**Calculated mean nearest-neighbour distance and density of crystals of four elements**

We computed the mean nearest-neighbour distance and density of 8 crystals of four elements with PW91+U in VASP 6.6.1. The values are listed below.

| crystal | structure | mean nearest-neighbour distance (Å) | density (g/cm³) |
|---|---|---|---|
| LaTiSO2 | P4/mmm | 2.259 | 5.320 |
| MgZnSn2O6 | R3 | 2.041 | 6.076 |
| ZnHgTeSe | P3m1 | 2.637 | 6.576 |
| MgCdSeS | Pmm2 | 2.532 | 3.912 |
| MgMnSeS | Pmm2 | 2.509 | 3.148 |
| CaZnPI | R3m | 2.721 | 3.843 |
| MgZnSeS | Pmm2 | 2.422 | 3.612 |
| Cu2ZnSnSe4 | I-4 | 2.472 | 5.446 |

Knowing the density of a crystal in this set tells one little about its mean nearest-neighbour distance. Of all entries, CaZnPI shows the largest mean nearest-neighbour distance, at 2.721 Å, while MgZnSn2O6 shows the smallest mean nearest-neighbour distance, at 2.041 Å.